## Defect formation energy and maximum gap near the Fermi level of point defects in crystals that contain aluminium

For 12 point defects in crystals that contain aluminium, the defect formation energy and maximum gap near the Fermi level were calculated with PBEsol in Quantum ESPRESSO, and the table gathers the results.

| crystal | crystal structure | defect | defect formation energy (eV) | max. gap near the Fermi level (eV) |
|---|---|---|---|---|
| ScAlGa2O6 | R3 | Ga vacancy (site 2 of 2), cell of 39 atoms | 8.713 | 3.8 |
| AlN | zinc blende | H interstitial, cell of 55 atoms | 2.747 | 3.1 |
| Al3InO6 | Cm | Al vacancy (site 1 of 3), cell of 29 atoms | 11.587 | 2.8 |
| AlGa2InP4 | I-42m | Ga-on-In antisite, cell of 32 atoms | −0.360 | 1.4 |
| ScAlN2 | P4/mmm | Sc vacancy, cell of 31 atoms | 9.279 | 1.4 |
| AlGa3In4N8 | P-4 | N vacancy (next to 1 Al, 2 Ga and 1 In), cell of 31 atoms | 3.053 | 1.2 |
| ScAl2GaN4 | Cm | Sc interstitial, cell of 33 atoms | 3.948 | 1.1 |
| Al4C3 | R-3m | Al interstitial, +1.5% biaxial strain in the (0001) plane, cell of 50 atoms | 3.819 | 1.0 |
| AlInBN3 | Cm | In-on-Al antisite (site 1 of 2), cell of 36 atoms | 3.724 | 0.8 |
| Al2Ga2SbAs3 | R3m | Ga vacancy (next to 4 As), cell of 31 atoms | 2.772 | 0.3 |
| Al5GaP6 | Pm | P interstitial, cell of 25 atoms | 3.335 | 0.2 |
| Al3In2As5 | Imm2 | As vacancy (next to 4 Al), cell of 29 atoms | 3.940 | 0.2 |

In this table, defect formation energy and maximum gap near the Fermi level show no clear relation. All defects here carry no charge. Their energies assume that atoms are exchanged with the pure elements.